Mean nearest-neighbour distance and surface energy of films with (11-20) faces

Below are 19 films with (11-20) faces. For each one the table gives the mean nearest-neighbour distance and surface energy, as calculated with MEAM in LAMMPS.

```
crystal        crystal structure   film  mean nearest-neighbour distance (Å)  surface energy (J/m²)
Li(11-20)                   R-3m  6.1 Å                                 3.00                  0.404
TiAl(11-20)              WC type  5.7 Å                                 2.74                  1.802
Rh(11-20)                    hcp  6.8 Å                                 2.66                  2.891
CoPt(11-20)                 R-3m  5.4 Å                                 2.58                  2.309
CoPd(11-20)                 R-3m  9.4 Å                                 2.57                  2.036
CuPt(11-20)                 R-3m  8.2 Å                                 2.55                  1.957
Al3Ni(11-20)                R-3m  4.3 Å                                 2.54                  1.070
FePd(11-20)                 R-3m  4.1 Å                                 2.53                  2.002
NiPd(11-20)                 R-3m  4.0 Å                                 2.51                  1.612
Ni2Pd(11-20)               P-3m1  6.6 Å                                 2.47                  1.723
Ni2Cu(11-20)           CdI2 type  6.3 Å                                 2.45                  1.777
NiCu3(11-20)                R-3m  3.7 Å                                 2.43                  1.512
CoNi(11-20)                 R-3m  6.1 Å                                 2.43                  2.023
CoCu(11-20)                 R-3m  4.9 Å                                 2.42                  1.677
NiCu(11-20)              WC type  4.9 Å                                 2.42                  1.606
FeCo(11-20)              WC type  5.0 Å                                 2.41                  2.297
TiAlN2(11-20)               R-3m  7.2 Å                                 2.04                  2.619
Si3C(11-20)                 P3m1  6.7 Å                                 2.00                  1.875
AlN(11-20)              wurtzite  6.2 Å                                 1.87                  1.780
```

At the top end of the mean nearest-neighbour distance range sits Li(11-20) with 3.00 Å, and at the bottom end sits AlN(11-20) with 1.87 Å. Knowing the surface energy of a crystal in this set tells you little about its mean nearest-neighbour distance. Despite nearly matching surface energy (1.802 J/m² for TiAl(11-20), 1.780 J/m² for AlN(11-20)), the two differ clearly in mean nearest-neighbour distance, with 2.74 Å and 1.87 Å.